This table collects the density, elastic constant C11 and Poisson's ratio of 12 crystals that contain tin. Each value was calculated in the unnamed plane-wave code with PBEsol.

```
crystal             density (g/cm³)  C11 (GPa)  Poisson's ratio
Sn8Te4SeS3 (R-3m)              6.18      93.80            0.259
V2SnC (P6_3/mmc)               7.34     232.40            0.265
SnSF2 (P4/mmm)                 3.71     178.40            0.270
ZnSnAsP (R3m)                  5.11     120.89            0.278
La3SnO (Pm-3m)                 7.37     138.71            0.283
SiSn6O8 (F-43m)                5.29      61.46            0.285
MoSnO4 (I4_1md)                6.57     423.52            0.317
Co2AuSn (P4/mmm)              12.83     292.21            0.319
ZnCdSn2O4 (P4/mmm)             7.21     180.73            0.372
V6GeSn (Pm-3)                  7.44     266.78            0.382
NiCuSn (I4mm)                  9.40     148.53            0.391
Fe2IrSn (F-43m)               12.43     212.99            0.408
```

Of all entries, Co2AuSn shows the highest density and SnSF2 the lowest, with values of 12.83 g/cm³ and 3.71 g/cm³. Crystals with a higher density tend to have a higher Poisson's ratio as well. The trend does not hold for V2SnC and SiSn6O8. Although the density of V2SnC is higher, at 7.34 g/cm³ compared with 5.29 g/cm³, its Poisson's ratio is lower: 0.265 against 0.285. With a density of 7.34 g/cm³ for V2SnC and 7.21 g/cm³ for ZnCdSn2O4, the two crystals are almost equal in this respect. Their Poisson's ratio, however, is 0.265 and 0.372.